Using the unnamed code at the PBEsol level, we calculated the volume per atom and net spin moment per atom of 12 crystals that contain iron. The values are listed below. The mean atomic mass needs no calculation, since it follows from the formula alone.

```
crystal             structure  volume per atom (Å³)  net moment per atom (μB)  mean atomic mass (u)
MnFe2Ni8Pt               Pmm2                 11.14                       1.2                 69.27
Fe6Ni3Ir2Ru              Cmmm                 11.74                       1.4                 83.05
Fe7Ni3Pt4                  Pm                 12.34                       1.6                 96.24
FeNi6Pt                  Pmm2                 11.17                       0.9                 75.39
CrAlFe2               Heusler                 10.96                       0.2                 47.67
ZrFeBC                   P4mm                 10.56                       0.2                 42.47
FeNiSi                   Cmcm                 10.68                       0.6                 47.54
SrFeO3       cubic perovskite                 10.84                       0.7                 38.29
ZnFeTe2                 P-4m2                 26.57                       0.0                 94.11
Fe3Ni4Pt               I4/mmm                 11.43                       1.4                 74.67
TaFePb2O6              P4/mmm                 12.48                       0.4                 74.72
FeRh2S4                  C2/m                 14.64                       0.0                 55.70
```

The largest volume per atom here is that of ZnFeTe2, 26.57 Å³, and the smallest is found for ZrFeBC, 10.56 Å³. Crystals with a larger volume per atom tend to have a higher mean atomic mass as well, although the trend is not perfect. Compare FeRh2S4 with FeNi6Pt: FeRh2S4 has the larger volume per atom (14.64 Å³ against 11.17 Å³) but the lower mean atomic mass (55.70 u against 75.39 u). Although the volume per atom of FeNi6Pt (11.17 Å³) is almost equal to that of CrAlFe2 (10.96 Å³), their mean atomic masses differ clearly, at 75.39 u and 47.67 u.